We calculated the density, formation energy and mean nearest-neighbour distance of 11 crystals that contain aluminium. The method was PET-OMat-S. The calculations ran in UPET 0.3.1.

| crystal | structure | density (g/cm³) | formation energy (eV/atom) | mean nearest-neighbour distance (Å) |
|---|---|---|---|---|
| Al3FeNi4 | Cmmm | 6.479 | -0.491 | 2.479 |
| Li4Al2Ga4GeSn | Cm | 4.059 | -0.191 | 2.658 |
| AlIn2SbAs2 | P3m1 | 4.934 | -0.207 | 2.617 |
| Al3GaIn2Sb6 | P3m1 | 4.766 | -0.114 | 2.728 |
| GaAlP2 | Pmc2_1 | 3.152 | -0.518 | 2.381 |
| AlTc2 | I4/mmm | 8.717 | -0.399 | 2.622 |
| Al11Cd | Amm2 | 3.297 | 0.057 | 2.820 |
| AlGaIn2N4 | Ama2 | 5.884 | -0.422 | 1.975 |
| Sc2AlGaN4 | Pm | 3.947 | -1.297 | 1.970 |
| AlWN2 | Cm | 10.252 | -0.571 | 2.050 |
| AlNiCu2 | F-43m | 7.388 | -0.269 | 2.495 |

Crystals with a larger mean nearest-neighbour distance mostly have a higher formation energy as well. An exception is GaAlP2. Its mean nearest-neighbour distance of 2.381 Å is larger than the 1.975 Å of AlGaIn2N4. Its formation energy of -0.518 eV/atom is lower than the -0.422 eV/atom of AlGaIn2N4. Compare AlGaIn2N4 with Sc2AlGaN4. The mean nearest-neighbour distance is almost equal, 1.975 Å against 1.970 Å. The formation energy is not, -0.422 eV/atom against -1.297 eV/atom. Keep in mind that some of these crystals exist only on paper. The calculations do not show which of them can be made.